The calculated minimum optical phonon frequency and elastic constant C12 of a set of crystals that contain tantalum

What follows is a set of 14 crystals that contain tantalum, with the minimum optical phonon frequency and elastic constant C12 of each worked out by calculation with SevenNet-l3i5 in SevenNet 0.13.0.

```json
[
  {"crystal": "Ta2NbCN2", "structure": "P3m1", "min. optical phonon at Γ (cm⁻¹)": 94, "C12 (GPa)": 223.3},
  {"crystal": "Ca2TaAlO6", "structure": "P4/mmm", "min. optical phonon at Γ (cm⁻¹)": -60, "C12 (GPa)": 97.2},
  {"crystal": "TaVWC3", "structure": "P3m1", "min. optical phonon at Γ (cm⁻¹)": 69, "C12 (GPa)": 219.9},
  {"crystal": "KLaTa2O6", "structure": "P4/mmm", "min. optical phonon at Γ (cm⁻¹)": 24, "C12 (GPa)": 97.2},
  {"crystal": "TaGa2Ni", "structure": "I4/mmm", "min. optical phonon at Γ (cm⁻¹)": -153, "C12 (GPa)": 193.2},
  {"crystal": "Ba3TaPb2O9", "structure": "P4/mmm", "min. optical phonon at Γ (cm⁻¹)": -224, "C12 (GPa)": 89.0},
  {"crystal": "Ti2TaMoCN3", "structure": "P3m1", "min. optical phonon at Γ (cm⁻¹)": 58, "C12 (GPa)": 182.9},
  {"crystal": "TaNbN", "structure": "P3m1", "min. optical phonon at Γ (cm⁻¹)": 114, "C12 (GPa)": 175.5},
  {"crystal": "Sr2LaTaO6", "structure": "R-3", "min. optical phonon at Γ (cm⁻¹)": 68, "C12 (GPa)": 97.4},
  {"crystal": "LaTa2TlO7", "structure": "P4/mmm", "min. optical phonon at Γ (cm⁻¹)": -38, "C12 (GPa)": 14.2},
  {"crystal": "Ti2Ta4C3N3", "structure": "P-62m", "min. optical phonon at Γ (cm⁻¹)": 119, "C12 (GPa)": 203.8},
  {"crystal": "TaAl5CuW", "structure": "P4/mmm", "min. optical phonon at Γ (cm⁻¹)": 62, "C12 (GPa)": 172.4},
  {"crystal": "LaTa2AgO7", "structure": "P4/mmm", "min. optical phonon at Γ (cm⁻¹)": -71, "C12 (GPa)": 7.6},
  {"crystal": "Ta2VN3", "structure": "R32", "min. optical phonon at Γ (cm⁻¹)": 133, "C12 (GPa)": 205.8}
]
```

No crystal in the table has a minimum optical phonon frequency above that of Ta2VN3, which comes to 133 cm⁻¹, and none falls below that of Ba3TaPb2O9, at -224 cm⁻¹. A higher minimum optical phonon frequency tends to go with a higher elastic constant C12 in this table. The comparison of KLaTa2O6 with TaGa2Ni goes against the trend. With 24 cm⁻¹ to -153 cm⁻¹, KLaTa2O6 has the higher minimum optical phonon frequency, but with 97.2 GPa to 193.2 GPa, its elastic constant C12 is the lower of the two. TaNbN and TaVWC3 break the pattern too: TaNbN has the higher minimum optical phonon frequency (114 cm⁻¹ against 69 cm⁻¹), yet its elastic constant C12, at 175.5 GPa, is lower than that of TaVWC3 (219.9 GPa). The phonon frequencies are tabulated below. By convention, imaginary frequencies are given as negative numbers, and any such value indicates that the structure is unstable in this arrangement.